## Density, formation energy and mean nearest-neighbour distance of crystals that contain silicon

Using WC in SIESTA 5.4.2, density, formation energy and mean nearest-neighbour distance were calculated for 8 crystals that contain silicon, and the table gives the results. The mean atomic mass needs no calculation of the crystal, since the formula fixes it.

| crystal | density (g/cm³) | formation energy (eV/atom) | mean nearest-neighbour distance (Å) | mean atomic mass (u) |
|---|---|---|---|---|
| Si7Ge (R-3m) | 2.70 | 0.0068 | 2.374 | 33.65 |
| Co2SiGe (P2_1/c) | 7.44 | -0.4000 | 2.284 | 54.65 |
| Ni7Si4 (P-6m2) | 7.00 | -0.5329 | 2.298 | 47.56 |
| NiPtSi (half-Heusler) | 11.27 | -0.5672 | 2.381 | 93.95 |
| Co2Pt2Si3Ge (Pm) | 10.14 | -0.5777 | 2.309 | 83.11 |
| ZrHfCo4Si4 (Cmmm) | 7.78 | -0.8282 | 2.355 | 61.78 |
| Si3N4 (Fd-3m) | 3.97 | -1.3113 | 1.814 | 20.04 |
| ScInSi2O7 (C2) | 4.19 | -2.8310 | 1.727 | 29.81 |

At the top of the range, NiPtSi reaches a mean nearest-neighbour distance of 2.381 Å. At the bottom stands ScInSi2O7 with 1.727 Å. On the whole, the crystals with a higher mean atomic mass are also those with a larger mean nearest-neighbour distance, with some exceptions. Compare Co2SiGe with Si7Ge: Co2SiGe has the higher mean atomic mass, 54.65 u against 33.65 u, and still its mean nearest-neighbour distance (2.284 Å) is smaller than that of Si7Ge (2.374 Å).